Calculated maximum gap near the Fermi level and change in volume per atom for point defects in crystals that contain arsenic

This entry holds the maximum gap near the Fermi level and change in volume per atom of 10 point defects in crystals that contain arsenic, as calculated with r2SCAN in GPAW.

\begin{tabular}{lrrrr}
\hline
crystal & crystal structure & defect & max. gap near the Fermi level (eV) & change in volume (\%) \\
\hline
AlGa2As3 & P6\_3mc & Cd-doped, cell of 36 atoms & 0.962 & 1.0 \\
Al6SbAs4P & C222 & 6.25\% Te & 1.486 & 0.8 \\
Al5InAs6 & Cm & Si-doped, cell of 24 atoms & 1.107 & -0.1 \\
B4SbAs3 & Cm & 16.7\% Si & 0.841 & -0.9 \\
AlGaSbAs & R3m & Ge-doped, cell of 28 atoms & 0.344 & 0.9 \\
Al3As2P & I-4m2 & Ge-doped, cell of 30 atoms & 1.704 & 0.5 \\
Al2In2AsP3 & Pm & Te-doped, cell of 32 atoms & 1.270 & 1.7 \\
SrCd2As2 & P-3m1 & Ca-doped, cell of 30 atoms & 0.668 & -1.0 \\
OsAs2 & Pnnm & Sb-doped, cell of 24 atoms & 0.749 & 1.7 \\
Li2Mg2BiAs & P-4m2 & 12.5\% Sn & 0.805 & -0.3 \\
\hline
\end{tabular}

Ge-doped Al3As2P has the largest maximum gap near the Fermi level here, at 1.704 eV, and Ge-doped AlGaSbAs the smallest, at 0.344 eV. In this table I see no clear relation between change in volume per atom and maximum gap near the Fermi level. Among the 3 crystals that contain phosphorus, the mean maximum gap near the Fermi level is 1.487 eV, compared with 0.782 eV for the remaining ones.